### Crystals that contain chlorine compared by maximum zone-centre phonon frequency without LO shift and mean nearest-neighbour distance

Below are maximum zone-centre phonon frequency without LO shift and mean nearest-neighbour distance for 19 crystals that contain chlorine. All numbers come from r2SCAN calculations run in VASP.

| crystal | structure | max. phonon at Γ, no LO shift (cm⁻¹) | mean nearest-neighbour distance (Å) |
|---|---|---|---|
| Li3ClO | Pm-3m | 579 | 2.087 |
| AlAgCl4 | P-42c | 509 | 2.221 |
| Mg2NCl | R-3m | 488 | 2.292 |
| Sr2NCl | R-3m | 394 | 2.746 |
| K2NiCl4 | P4/mmm | 358 | 2.484 |
| Tl2PdCl4 | P4/mmm | 314 | 2.596 |
| Cs2PdCl4 | P4/mmm | 313 | 2.672 |
| Ga2AsCl | Pmn2_1 | 304 | 2.434 |
| K2TeCl6 | Fm-3m | 300 | 2.773 |
| Rb2TeCl6 | Fm-3m | 292 | 2.788 |
| Cs2TeCl6 | Fm-3m | 282 | 2.816 |
| CaCl2 | Pbcn | 258 | 2.735 |
| CaBrCl | Cmmm | 236 | 2.794 |
| SrCaAsCl | Pmmm | 234 | 2.915 |
| Cu4ICl3 | P-43m | 222 | 2.371 |
| Cd2BiCl | R3m | 153 | 2.821 |
| KCl | rock salt | 147 | 3.145 |
| CsPbCl3 | cubic perovskite | 128 | 3.059 |
| CsSnCl3 | cubic perovskite | 75 | 3.017 |

- Crystals with a higher maximum zone-centre phonon frequency without LO shift mostly have a smaller mean nearest-neighbour distance, though not in every case.
- Compare Sr2NCl with Cu4ICl3. The maximum zone-centre phonon frequency without LO shift of Sr2NCl is 394 cm⁻¹, that of Cu4ICl3 222 cm⁻¹, and yet the mean nearest-neighbour distance of Sr2NCl (2.746 Å) is larger than that of Cu4ICl3 (2.371 Å).
- Mean maximum zone-centre phonon frequency without LO shift: 200 cm⁻¹ for the 4 crystals that contain caesium, 319 cm⁻¹ for all others.
- The maximum zone-centre phonon frequency without LO shift ranges from 75 cm⁻¹ for CsSnCl3 to 579 cm⁻¹ for Li3ClO.